**Mean nearest-neighbour distance and surface energy for a set of films that contain sulfur**

The table below lists the mean nearest-neighbour distance and surface energy of 16 films that contain sulfur, calculated with PET-MAD-S 1.6 in UPET 0.3.1.

| crystal | crystal structure | film | mean nearest-neighbour distance (Å) | surface energy (J/m²) |
|---|---|---|---|---|
| Rb2PtS2(100) | Immm | 3.7 Å | 2.6073 | 0.67 |
| CdBiS2Br(010) | C2/m | 4.0 Å | 2.5813 | 0.24 |
| Mg4ZnS5(100) | C2/m | 15.9 Å | 2.4515 | 1.28 |
| TiS2(001) | Fd-3m | 4.9 Å | 2.2880 | 0.44 |
| SnSeS(110) | Imma | 5.3 Å | 2.4896 | 0.33 |
| TaInS2(11-20) | P-6m2 | 10.0 Å | 2.5298 | 1.02 |
| AlGaS3(100) | C2/m | 22.7 Å | 2.2961 | 0.23 |
| Na2SO4(010) | Fddd | 9.8 Å | 1.7195 | 0.48 |
| Zn3BeSeS3(11-20) | R3m | 9.4 Å | 2.2233 | 0.41 |
| In2S3(10-11) | R-3c | 5.5 Å | 2.4549 | 0.40 |
| ThSO(100) | P4/nmm | 7.9 Å | 2.4876 | 1.15 |
| NiS(10-10) | NiAs type | 8.8 Å | 2.3133 | 0.44 |
| Be2CdHgS4(11-20) | P3m1 | 5.6 Å | 2.2078 | 0.23 |
| CdPbSeS(11-20) | R3m | 6.3 Å | 2.5625 | 0.37 |
| Hg2TeS(11-20) | R3m | 4.4 Å | 2.5639 | 0.13 |
| Mg4TeSeS2(11-20) | P3m1 | 4.2 Å | 2.4300 | 0.40 |

No consistent tendency linking surface energy to mean nearest-neighbour distance can be made out from these data. In terms of surface energy, Mg4ZnS5(100) comes out on top with 1.28 J/m², and Hg2TeS(11-20) at the bottom with 0.13 J/m².